## Crystals of space group P3m1: effective hole mass and volume per atom

This section reports effective hole mass and volume per atom of 7 crystals of space group P3m1, computed with revPBE in VASP 6.6.1.

```
crystal    hole mass (mₑ)  volume per atom (Å³)
Zn5SnS6              0.57                 22.56
Zn5PbS6              0.57                 22.82
Si3Ge                0.19                 21.51
InBN2                0.33                 10.93
GePb2SeS2            0.22                 26.65
Zn5HgS6              0.53                 21.81
MgPb2SeS2            0.24                 25.44
```

Within this set, the effective hole mass does not follow the volume per atom in any evident way.